### Point defects in crystals that contain germanium: defect formation energy, outward shift of the neighbours and maximum shift of a host atom

The values in the table are computed ones: the defect formation energy, outward shift of the neighbours and maximum shift of a host atom of 14 point defects in crystals that contain germanium, from PBE runs in VASP.

```
crystal     crystal structure                                                defect  defect formation energy (eV)  mean outward shift of neighbours (Å)  max. shift of a host atom (Å)
Si5Ge6Sn                   Pm     Si-on-Ge antisite (site 6 of 6), cell of 24 atoms                        -0.002                                   0.0                          0.038
Si13Ge                    R3m    Ge-on-Si antisite (site 7 of 13), cell of 42 atoms                        -0.022                                   0.0                          0.043
Mg2TiGeO6                  R3                   Mg-on-Ti antisite, cell of 40 atoms                         6.345                                   0.1                          0.112
Rh6GePb                 P-6m2            Rh vacancy (site 1 of 2), cell of 23 atoms                         0.826                                   0.0                          0.137
SiGe3O8                  Immm            Ge vacancy (site 1 of 2), cell of 35 atoms                        10.533                                   0.1                          0.141
Si3Ge3N8                   C2             N vacancy (site 2 of 4), cell of 27 atoms                         3.025                                  -0.1                          0.234
Si4GeC3                 I-42m                    C-on-Si antisite, cell of 32 atoms                         3.229                                  -0.2                          0.237
Ge4SnTe4S                 R3m     Ge-on-Te antisite (site 1 of 4), cell of 30 atoms                         1.651                                  -0.3                          0.310
GeSn2Te2S                P3m1            Sn vacancy (3-fold site), cell of 23 atoms                         0.675                                   0.3                          0.363
SiGe5                    Imm2  Ge vacancy (next to 2 Ge and 2 Si), cell of 29 atoms                         2.961                                  -0.3                          0.376
MgGeSeS                   R3m                           S vacancy, cell of 27 atoms                         2.518                                  -0.1                          0.438
Si4Ge2SnC3               P3m1            Ge vacancy (4-fold site), cell of 29 atoms                         0.154                                  -0.4                          0.478
SiGeO4                   P2_1                          Si vacancy, cell of 23 atoms                        15.100                                  -0.2                          0.573
Si6Ge7Sn                  R3m            Ge vacancy (site 7 of 7), cell of 41 atoms                         2.573                                  -0.6                          2.058
```

In this table the maximum shift of a host atom and the defect formation energy show no clear relation to each other. Of the crystals in the table, 3 contain oxygen. Their mean defect formation energy is 10.659 eV, while the others have a mean of 1.599 eV. Each defect is neutral, and its energy is counted for atoms exchanged with the pure elements.